Results for crystals that contain indium (mean nearest-neighbour distance and band gap)

I calculated the mean nearest-neighbour distance and band gap of 6 crystals that contain indium with r2SCAN, using the unnamed plane-wave code, and the values are collected in the table below. Keep in mind that the mean atomic mass is not a computed result. It is fixed by the composition.

```
crystal,mean nearest-neighbour distance (Å),mean atomic mass (u),band gap (eV)
ScInF6 (R-3),2.023,34,6.910
Zr3HfIn6Au6 (I-42m),3.012,145,0.000
InAu (CsCl type),2.994,156,0.000
In5Sb3P2 (R3m),2.670,100,0.000
InTlP2 (R3m),2.573,95,0.000
In3Sb2As (Imm2),2.715,110,0.000
```

There is a loose tendency for crystals with a larger mean nearest-neighbour distance to have a higher mean atomic mass too. Compare Zr3HfIn6Au6 with InAu. The mean nearest-neighbour distance of Zr3HfIn6Au6 is 3.012 Å, that of InAu 2.994 Å, but the mean atomic mass of Zr3HfIn6Au6, 145 u, is lower than that of InAu, 156 u. The spread in mean nearest-neighbour distance is set by Zr3HfIn6Au6, at 3.012 Å, and ScInF6, at 2.023 Å.